# Table of substitution energy and change in volume per atom for point defects in crystals that contain germanium

The table covers 12 point defects in crystals that contain germanium. Their substitution energy and change in volume per atom were obtained from calculations with r2SCAN in GPAW.

| crystal | crystal structure | defect | substitution energy (eV) | change in volume (%) |
|---|---|---|---|---|
| Si7Ge | Pm | Bi-doped, cell of 32 atoms | 1.72 | 2.102 |
| SiGe | wurtzite | Bi-doped, cell of 36 atoms | 1.79 | 2.051 |
| Si5Ge2C | I-4 | Mg-doped, cell of 32 atoms | 2.53 | 1.797 |
| Si3Ge3N8 | R3 | O-doped, cell of 28 atoms | 0.83 | 1.744 |
| Si2GeN4 | P2_1/m | O-doped, cell of 28 atoms | 1.06 | 1.394 |
| Si3Ge2Sn2C3 | P3m1 | Sb-doped, cell of 30 atoms | 1.60 | 0.581 |
| Ge | Ia-3 | As-doped, cell of 32 atoms | 0.26 | 0.565 |
| BeCdGe2P4 | I-4 | Hg-doped, cell of 40 atoms | 0.59 | 0.003 |
| Si2Ge3C | P3m1 | Ga-doped, cell of 24 atoms | 0.14 | -0.004 |
| Ru4Si3Ge | R3 | Ga-doped, cell of 32 atoms | -0.21 | -0.116 |
| Si4GeC3 | P-43m | B-doped, cell of 32 atoms | -2.07 | -3.756 |
| Si5Ge2 | Imm2 | C-doped, cell of 28 atoms | 1.34 | -4.785 |

Of all entries, the substitution energy is highest for Mg-doped Si5Ge2C, at 2.53 eV, and lowest for B-doped Si4GeC3, at -2.07 eV. Where the substitution energy is higher, the change in volume per atom is usually larger too. C-doped Si5Ge2 and As-doped Ge do not follow this: C-doped Si5Ge2 has the higher substitution energy (1.34 eV against 0.26 eV), but its change in volume per atom is smaller (-4.785 % against 0.565 %). Likewise, Mg-doped Si5Ge2C has a higher substitution energy than Bi-doped Si7Ge (2.53 eV vs. 1.72 eV) but the smaller change in volume per atom of the two (1.797 % vs. 2.102 %). Defect energies are for neutral defects, with atoms exchanged against the pure elements.